Below are 9 point defects in crystals that contain nitrogen with their distance to the site's neighbours and change in volume per atom. Every value comes from an r2SCAN+D4 calculation in the unnamed code.

```
crystal    crystal structure                      defect  mean distance to neighbours (Å)  change in volume (%)
BN                  wurtzite  Cl-doped, cell of 72 atoms                             1.85                  2.36
BaCuN                   C2/c   O-doped, cell of 36 atoms                             1.87                 −0.45
Ga6PN5                    Cm                       20% C                             1.96                  0.97
AlGaAsN                 Pmm2                     12.5% C                             2.01                  0.52
ZnSiN2                Pna2_1  Cu-doped, cell of 32 atoms                             2.04                 −0.14
SiN2                    Pa-3  Cl-doped, cell of 48 atoms                             2.09                  2.47
CdCN2                   R-3m                    6.25% Ga                             2.10                 −1.35
AlGa3PN3                  Cm                    16.7% Zn                             2.11                 −1.59
Al2GaInN4                 Cm   S-doped, cell of 32 atoms                             2.29                  4.58
```

Sorting by distance to the site's neighbours leaves the change in volume per atom without a recognisable pattern. Nearly the same distance to the site's neighbours does not mean the same change in volume per atom, as Cl-doped SiN2 (2.09 Å, 2.47 %) and CdCN2 with 6.25% Ga (2.10 Å, −1.35 %) show.